Computed surface energy and mean nearest-neighbour distance of selected films that contain nickel

The table below gives the surface energy and mean nearest-neighbour distance of 10 films that contain nickel, calculated with PET-OMat-S in UPET.

```
crystal         crystal structure    film  surface energy (J/m²)  mean nearest-neighbour distance (Å)
CoNiPt(100)                P4/nmm   6.6 Å                  2.225                                2.445
Ni2Ge(10-10)             P6_3/mmc  10.3 Å                  1.596                                2.378
NiPdSi2(010)               Pmn2_1  10.7 Å                  1.451                                2.353
HfNiSi2(100)               Pmn2_1   7.7 Å                  1.332                                2.438
Ni2SiGe(001)               P2_1/m   5.8 Å                  1.213                                2.307
Al5Ni2(100)                  C2/m   8.9 Å                  1.052                                2.453
SrNi2Ge2(101)              I4/mmm   3.8 Å                  0.899                                2.442
Cs2Ni3Se4(110)               Fmmm   8.1 Å                  0.569                                2.596
Ni3Sb4(001)                  C2/m  15.7 Å                  0.432                                2.564
Ni3Sn2Sb2(001)               C2/m   5.2 Å                  0.403                                2.589
```

On the whole, the surface energy and the mean nearest-neighbour distance move in opposite directions: a higher surface energy mostly goes with a smaller mean nearest-neighbour distance. Compare CoNiPt(100) with Ni2SiGe(001): the surface energy is 2.225 J/m² for CoNiPt(100) and 1.213 J/m² for Ni2SiGe(001), so CoNiPt(100) has the higher surface energy. Its mean nearest-neighbour distance, however, is larger, 2.445 Å against 2.307 Å. The largest mean nearest-neighbour distance in the table belongs to Cs2Ni3Se4(110), at 2.596 Å, and the smallest to Ni2SiGe(001), at 2.307 Å.